We calculated the elastic constant C33, elastic constant C12 and formation energy of 8 crystals of space group I-42m with PET-OMat-S in UPET and list the results below.

| crystal | C33 (GPa) | C12 (GPa) | formation energy (eV/atom) |
|---|---|---|---|
| Li2CdGeTe4 | 33.36 | 25.1 | -0.5237 |
| Ga2TlCuTe4 | 36.10 | 31.2 | -0.1733 |
| LiAg2PS4 | 62.36 | 32.4 | -0.4391 |
| CoCu2GeTe4 | 45.38 | 33.6 | -0.0444 |
| Ag3AsSe4 | 53.07 | 39.5 | -0.0771 |
| ScZn2CuSe4 | 75.26 | 47.9 | -0.8269 |
| Zn2AlAgS4 | 87.33 | 56.9 | -0.7868 |
| BeAl2SiN4 | 341.07 | 141.3 | -1.3300 |

At the top of the formation energy scale stands CoCu2GeTe4 with -0.0444 eV/atom, at the bottom BeAl2SiN4 with -1.3300 eV/atom. The formation energy broadly decreases as the elastic constant C33 increases across the table. The trend does not hold for Ag3AsSe4 relative to Li2CdGeTe4. The elastic constant C33 is higher for Ag3AsSe4 (53.07 GPa) than for Li2CdGeTe4 (33.36 GPa), while the formation energy is higher for Ag3AsSe4 (-0.0771 eV/atom) than for Li2CdGeTe4 (-0.5237 eV/atom). Crystals that contain tellurium, 3 in number, average -0.2471 eV/atom in formation energy, while the remainder average -0.6920 eV/atom.